8 crystals of space group P3m1. Columns: density of states near the Fermi level, maximum atomic spin moment and degree of spin polarisation near the Fermi level. Values calculated with PBEsol, run in GPAW.

```
crystal	DOS within 0.2 eV of the Fermi level (states/eV per atom)	max. spin moment of an atom (μB)	degree of spin polarisation (%)
Fe2Co5Ni3	1.185	2.09	50.3
CoNiPt	1.144	1.82	69.2
MnFe2CoGe2	0.619	2.66	73.3
MnZnO2	0.111	4.26	78.9
Fe2Co5Pt3	1.146	2.52	54.9
FeCo	1.362	2.22	4.2
Fe2Co5Pd3	1.171	2.48	58.6
FePd	1.023	2.80	67.3
```

In most rows a higher density of states near the Fermi level goes with a smaller maximum atomic spin moment. Exception: FeCo has the higher density of states near the Fermi level (1.362 states/eV per atom vs 1.144 states/eV per atom for CoNiPt), but its maximum atomic spin moment is larger (2.22 μB vs 1.82 μB).